The table below lists the electron affinity and minimum direct gap of 6 films that contain strontium, calculated with HSE06 in Quantum ESPRESSO. Structural relaxation was done beforehand, with r2SCAN.

```json
[
  {"crystal": "SrB6(311)", "crystal structure": "Pm-3m", "film": "3.8 Å", "electron affinity (eV)": 3.54, "minimum direct gap (eV)": 0.7},
  {"crystal": "Sr2PdO3(010)", "crystal structure": "Immm", "film": "7.9 Å", "electron affinity (eV)": 2.66, "minimum direct gap (eV)": 1.5},
  {"crystal": "SrZrO2(11-20)", "crystal structure": "R3m", "film": "5.5 Å", "electron affinity (eV)": 2.42, "minimum direct gap (eV)": 0.3},
  {"crystal": "SrS(001)", "crystal structure": "rock salt", "film": "17.9 Å", "electron affinity (eV)": 1.68, "minimum direct gap (eV)": 3.5},
  {"crystal": "Sr3P4(010)", "crystal structure": "Fdd2", "film": "4.3 Å", "electron affinity (eV)": 1.56, "minimum direct gap (eV)": 2.0},
  {"crystal": "SrH2(110)", "crystal structure": "fluorite", "film": "8.3 Å", "electron affinity (eV)": 1.38, "minimum direct gap (eV)": 2.6}
]
```

At the top of the range for minimum direct gap is SrS(001), with 3.5 eV. At the bottom is SrZrO2(11-20), with 0.3 eV. Crystals with a larger electron affinity tend to have a smaller minimum direct gap, although the trend is not perfect. The trend does not hold everywhere. Compare SrB6(311) and SrZrO2(11-20), with an electron affinity of 3.54 eV and 2.42 eV respectively. Although SrB6(311) has the larger electron affinity, its minimum direct gap of 0.7 eV is larger than the 0.3 eV found for SrZrO2(11-20).